The table lists the elastic constant C13 and elastic constant C12 of 16 crystals of three elements, calculated with PET-OMat-S in UPET.

| crystal | structure | C13 (GPa) | C12 (GPa) |
|---|---|---|---|
| Rb3SbSe4 | I-42m | 11 | 9.56 |
| NaHgSb | P4/nmm | 19 | 16.21 |
| Ge6SnPb | P3m1 | 36 | 24.21 |
| Al4InSb5 | R3m | 23 | 28.65 |
| SrEuGe4 | I-4m2 | 36 | 40.79 |
| AgAuSn2 | P-3m1 | 45 | 61.16 |
| Al9CuAg2 | P4/mmm | 67 | 64.68 |
| GaIn2N3 | P3m1 | 71 | 83.62 |
| CaBe3O4 | I-42m | 130 | 114.63 |
| Al3CoIr4 | P3m1 | 133 | 126.73 |
| ZrHfNi6 | P-6m2 | 120 | 127.36 |
| InAuPd2 | P4_2/mmc | 122 | 141.11 |
| MoSiC2 | P-4m2 | 175 | 141.43 |
| GeSnC3 | R3m | 67 | 170.40 |
| NiPtIr2 | P3m1 | 179 | 197.28 |
| Ta2WC3 | P-3m1 | 259 | 210.89 |

Across the table, the elastic constant C12 spans from 9.56 GPa for Rb3SbSe4 up to 210.89 GPa for Ta2WC3. In most cases, the crystals with the higher elastic constant C13 also have the higher elastic constant C12.

The tendency does not hold for CaBe3O4 and GeSnC3. Although CaBe3O4 has a higher elastic constant C13, 130 GPa compared with 67 GPa, its elastic constant C12 of 114.63 GPa is lower than the 170.40 GPa of GeSnC3. Separating the 3 crystals that contain antimony from the rest gives mean elastic constant C12 values of 18.14 GPa and 115.71 GPa, respectively.